**Computed band gap and volume per atom, crystals of space group C2/m that contain oxygen**

The table below lists the band gap and volume per atom of 11 crystals of space group C2/m that contain oxygen, which we calculate with PBE in SIESTA 5.4.2.

| crystal | band gap (eV) | volume per atom (Å³) |
|---|---|---|
| Sr2TaAlO6 | 3.6 | 12.18 |
| Hf3SiO8 | 2.6 | 11.51 |
| In3Cu5O4 | 0.0 | 17.55 |
| LiInO | 0.0 | 17.29 |
| Na3GaO3 | 2.2 | 14.22 |
| ZnSnO2 | 0.0 | 13.66 |
| In3Ag5O4 | 0.0 | 20.54 |
| Cu7AgO4 | 0.5 | 13.81 |
| LiTaO3 | 4.2 | 12.44 |
| Hf2GeSnO8 | 1.3 | 11.08 |
| In3Au5O4 | 0.0 | 20.25 |

The table shows a tendency for band gap to fall where volume per atom rises. The tendency does not hold for LiTaO3 and Hf2GeSnO8. With 12.44 Å³ against 11.08 Å³, LiTaO3 has the larger volume per atom, yet its band gap (4.2 eV) is larger than that of Hf2GeSnO8 (1.3 eV). The 4 crystals that contain indium have a mean band gap of 0.0 eV, the others one of 2.1 eV.